Table of band gaps for crystals that contain aluminium

The table below contains 7 crystals that contain aluminium, together with their band gaps as calculated in GPAW with revPBE+SOC. The crystal structures had been relaxed with PBEsol before these calculations. The mean atomic mass is not a result of the calculations, but follows directly from the formula.

| crystal | structure | mean atomic mass (u) | band gap (eV) |
|---|---|---|---|
| Li2AlPTe | P4/mmm | 40 | 0.0 |
| Al10WMo | P312 | 46 | 0.0 |
| Al4SbAs2P | P3m1 | 51 | 0.4 |
| AlGaInAs3 | Pmm2 | 73 | 0.5 |
| K2AlInTe4 | I-42m | 91 | 1.2 |
| AlGaInP3 | Pmm2 | 51 | 1.4 |
| KAlTe2 | I4/mcm | 80 | 1.5 |

The band gap broadly follows the mean atomic mass: where the mean atomic mass is higher, the band gap is mostly larger too. One exception concerns AlGaInAs3 and AlGaInP3. The mean atomic mass is higher for AlGaInAs3 (73 u) than for AlGaInP3 (51 u), while the band gap of AlGaInAs3, at 0.5 eV, is smaller than that of AlGaInP3, at 1.4 eV. The 3 crystals that contain indium have a mean band gap of 1.0 eV, while the others have a mean of 0.5 eV.